## A survey of crystals that contain lithium: computed mean nearest-neighbour distance, c-axis lattice thermal conductivity at 300 K and density

For 10 crystals that contain lithium, the mean nearest-neighbour distance, c-axis lattice thermal conductivity at 300 K and density listed in the table are results of calculations carried out with UPET 0.3.1 at the PET-MAD-S 1.6 level.

```
crystal   structure  mean nearest-neighbour distance (Å)  c-axis lattice thermal conductivity at 300 K (W/(m K))  density (g/cm³)
LiGeBO4         I-4                                 1.59                                                    20.3            3.670
LiBO2         I-42d                                 1.60                                                    28.8            2.900
LiAlGeO4        I-4                                 1.80                                                    16.6            3.340
LiBC       P6_3/mmc                                 1.84                                                    18.0            2.187
Li8PtO6         R-3                                 1.91                                                     5.1            4.593
LiAlO2         R-3m                                 1.95                                                    11.2            3.442
LiCoO2         R-3m                                 1.96                                                     7.0            5.082
Li2SnN2       P-3m1                                 2.09                                                     7.9            5.365
LiNbS2     P6_3/mmc                                 2.51                                                     3.4            4.290
BaLiBi        P-6m2                                 3.14                                                     2.9            5.777
```

At one end of the range of c-axis lattice thermal conductivities at 300 K stands LiBO2 with 28.8 W/(m K), at the other BaLiBi with 2.9 W/(m K). Taken together, the entries show the mean nearest-neighbour distance falling as the c-axis lattice thermal conductivity at 300 K grows in most cases, so that a higher c-axis lattice thermal conductivity at 300 K mostly goes with a smaller mean nearest-neighbour distance. One departure from the trend concerns Li2SnN2 and Li8PtO6. Although the c-axis lattice thermal conductivity at 300 K of Li2SnN2 is higher, at 7.9 W/(m K) compared with 5.1 W/(m K), its mean nearest-neighbour distance is larger, 2.09 Å against 1.91 Å. A mean c-axis lattice thermal conductivity at 300 K of 22.4 W/(m K) is found for the 3 crystals that contain boron, whereas the others reach an average of 7.7 W/(m K).